Crystals of space group P-3m1: volume per atom, bulk modulus and density

None of the values in this table are measured. The volume per atom, bulk modulus and density of these 20 crystals of space group P-3m1 come from PET-OMat-S+D3(BJ) calculations carried out in UPET.

| crystal | volume per atom (Å³) | bulk modulus (GPa) | density (g/cm³) |
|---|---|---|---|
| Cs2V2I3Br3 | 35.25 | 15.54 | 4.66 |
| SnBi2Sb2Te7 | 32.48 | 35.26 | 7.13 |
| Bi3TeSe2 | 30.69 | 38.53 | 8.23 |
| Sc2SeS2 | 26.89 | 32.74 | 2.88 |
| Mg3Sb2 | 25.25 | 48.52 | 4.16 |
| In2Se2S | 24.39 | 39.85 | 5.71 |
| Zr3HfSe8 | 24.35 | 41.23 | 6.16 |
| ZrHf3Se8 | 24.29 | 40.37 | 7.17 |
| Sb2S3 | 24.13 | 38.80 | 4.67 |
| GeSn3Se6S2 | 23.98 | 28.63 | 5.58 |
| ZrSnSe2S2 | 23.37 | 36.72 | 5.11 |
| ZrSn4S10 | 22.45 | 39.23 | 4.37 |
| Hf5Se2S8 | 22.04 | 41.22 | 6.56 |
| CaMg2Se3 | 21.66 | 61.60 | 4.16 |
| ZrHfS4 | 21.66 | 41.54 | 5.09 |
| HfTiS4 | 19.95 | 42.13 | 4.92 |
| CaMg2S3 | 18.77 | 75.29 | 2.73 |
| Na2PdC2 | 17.55 | 47.59 | 3.34 |
| Y2InN3 | 13.79 | 163.99 | 6.72 |
| NiO2 | 9.99 | 72.43 | 5.03 |

The highest bulk modulus in the table belongs to Y2InN3, at 163.99 GPa, and the lowest to Cs2V2I3Br3, at 15.54 GPa. Here bulk modulus and volume per atom tend to go in opposite directions: where the bulk modulus is higher, the volume per atom is mostly smaller. Mg3Sb2 and ZrSn4S10 run against this: Mg3Sb2 has the higher bulk modulus (48.52 GPa against 39.23 GPa), yet its volume per atom is larger (25.25 Å³ against 22.45 Å³).